### Effective electron masses for a set of crystals of three elements

Calculations with BLYP+D3(BJ) in SIESTA gave the effective electron masses of 6 crystals of three elements, which are listed here. The column of mean atomic mass follows from composition alone.

| crystal | structure | electron mass (mₑ) | mean atomic mass (u) |
|---|---|---|---|
| MgHg4S5 | I-4m2 | 0.047 | 98.7 |
| Ga4Se3S | R3m | 0.100 | 68.5 |
| Ga2SeS | P6_3mc | 0.123 | 62.6 |
| Ag3PS4 | I-42m | 0.208 | 60.4 |
| SrSnO3 | cubic perovskite | 0.143 | 50.9 |
| SrCaH4 | Pmc2_1 | 0.694 | 22.0 |

In most cases, a larger effective electron mass goes with a lower mean atomic mass. The tendency does not hold for Ag3PS4 and SrSnO3. The effective electron mass of Ag3PS4 is larger, 0.208 mₑ against 0.143 mₑ, but its mean atomic mass, 60.4 u, is higher than that of SrSnO3, 50.9 u. Of the crystals listed, SrCaH4 has the largest effective electron mass (0.694 mₑ) and MgHg4S5 the smallest effective electron mass (0.047 mₑ).